## Formation energy and density for a set of crystals of space group Cmmm

We calculated formation energy and density for 16 crystals of space group Cmmm. The method was r2SCAN, and the program was VASP.

| crystal | formation energy (eV/atom) | density (g/cm³) |
|---|---|---|
| W2MoSe9 | 0.125 | 5.0 |
| GaIn3 | 0.070 | 7.1 |
| WSiGe | -0.061 | 11.1 |
| AlGaIn2N4 | -0.205 | 7.1 |
| In3Au2Pd | -0.265 | 10.7 |
| NbSi | -0.330 | 6.4 |
| HgPt3O6 | -0.644 | 12.2 |
| Sr4MgZnN4 | -0.706 | 4.2 |
| HfTiN | -1.443 | 9.7 |
| Mg2ZnSnO4 | -1.891 | 5.4 |
| Al4TeSeO4 | -1.937 | 4.8 |
| ScTaN2O | -2.134 | 5.5 |
| NbInO4 | -2.500 | 6.1 |
| TaNbO4 | -2.824 | 7.9 |
| ZrNb3O8 | -2.867 | 6.6 |
| Ba2SrTi3O9 | -3.463 | 5.7 |

Knowing the formation energy of a crystal here says little about its density. The highest density belongs to HgPt3O6. The lowest belongs to Sr4MgZnN4.